The table lists the distance to the site's neighbours and change in volume per atom of 16 indium-doped crystals. All values were calculated with GFN1-xTB in tblite.

| crystal | crystal structure | defect | mean distance to neighbours (Å) | change in volume (%) |
|---|---|---|---|---|
| LiCdC12 | P6/mmm | In-doped, cell of 56 atoms | 3.44 | -3.3 |
| Si5GeSn2 | Pm | In-doped, cell of 32 atoms | 2.71 | -0.1 |
| SiGe | P-6m2 | In-doped, cell of 36 atoms | 2.70 | 0.4 |
| Si3Ge2 | R-3m | In-doped, cell of 30 atoms | 2.68 | 0.2 |
| Ge5Sn | I-4m2 | In-doped, cell of 30 atoms | 2.68 | -0.7 |
| Al2GaAs3 | Imm2 | In-doped, cell of 30 atoms | 2.67 | 0.9 |
| GaAlAs2 | Cm | In-doped, cell of 32 atoms | 2.67 | 0.1 |
| GaAs | wurtzite | In-doped, cell of 36 atoms | 2.66 | 0.0 |
| Si5Ge3C2 | R3m | In-doped, cell of 30 atoms | 2.66 | 0.5 |
| GaAlP2 | P-4m2 | In-doped, cell of 32 atoms | 2.62 | 1.0 |
| Al5GaAs2P4 | P3m1 | In-doped, cell of 48 atoms | 2.62 | 0.7 |
| Al5B2P7 | Imm2 | In-doped, cell of 28 atoms | 2.57 | 1.8 |
| Si5GeSnC5 | P3m1 | In-doped, cell of 36 atoms | 2.29 | 1.1 |
| Si4SnC5 | P3m1 | In-doped, cell of 40 atoms | 2.17 | 0.5 |
| TiO2 | P4_2/mnm | In-doped, +1.2% biaxial strain in the (001) plane, cell of 24 atoms | 2.15 | 2.6 |
| SiC3 | P3m1 | In-doped, cell of 36 atoms | 2.10 | 2.2 |

Crystals with a larger change in volume per atom tend to have a smaller distance to the site's neighbours. The trend is not strict. In-doped GaAlP2 and In-doped Si4SnC5 run against this trend. In-doped GaAlP2 has the larger change in volume per atom (1.0 % against 0.5 %). Yet its distance to the site's neighbours is larger, at 2.62 Å against 2.17 Å.

In-doped SiGe and In-doped GaAs form another exception. The change in volume per atom of In-doped SiGe (0.4 %) is larger than that of In-doped GaAs (0.0 %). The distance to the site's neighbours of In-doped SiGe (2.70 Å) is, however, larger than that of In-doped GaAs (2.66 Å). Of all crystals listed, In-doped LiCdC12 has the largest distance to the site's neighbours (3.44 Å). In-doped SiC3 has the smallest distance to the site's neighbours (2.10 Å).